**Density of states near the Fermi level, net spin moment per atom and degree of spin polarisation near the Fermi level for a set of crystals that contain copper**

Calculations with WC in Quantum ESPRESSO 7.5 were carried out for 7 crystals that contain copper, and the resulting density of states near the Fermi level, net spin moment per atom and degree of spin polarisation near the Fermi level are collected in the table. The crystal structures had been relaxed beforehand with PBEsol, a different method from the one used here. The mean atomic mass in the table is not a result of the calculations but follows directly from the formula.

\begin{tabular}{lrrrr}
\hline
crystal & mean atomic mass (u) & DOS within 0.2 eV of the Fermi level (states/eV per atom) & net moment per atom (μB) & degree of spin polarisation (\%) \\
\hline
Ti2CoCu (P4/mmm) & 55 & 1.236 & 0.09 & 0.5 \\
CoNiCu4 (R-3m) & 62 & 1.216 & 0.27 & 56.0 \\
CoCu4Pt (R-3m) & 85 & 1.152 & 0.30 & 61.0 \\
CoCu5 (R-3m) & 63 & 0.959 & 0.27 & 66.3 \\
CoCu (R-3m) & 61 & 0.955 & 0.82 & 66.1 \\
MnCuP (P-62m) & 50 & 0.690 & 0.53 & 35.6 \\
GaCuO2 (P3m1) & 41 & 0.410 & 0.04 & 18.9 \\
\hline
\end{tabular}

The lowest degree of spin polarisation near the Fermi level is obtained for Ti2CoCu (0.5 %) and the highest degree of spin polarisation near the Fermi level for CoCu5 (66.3 %). On the whole, degree of spin polarisation near the Fermi level increases along with mean atomic mass: where the mean atomic mass is higher, the degree of spin polarisation near the Fermi level is usually higher too. Exceptions exist, such as Ti2CoCu compared with MnCuP. The mean atomic mass of Ti2CoCu (55 u) is higher than that of MnCuP (50 u), but its degree of spin polarisation near the Fermi level (0.5 %) is lower than 35.6 %.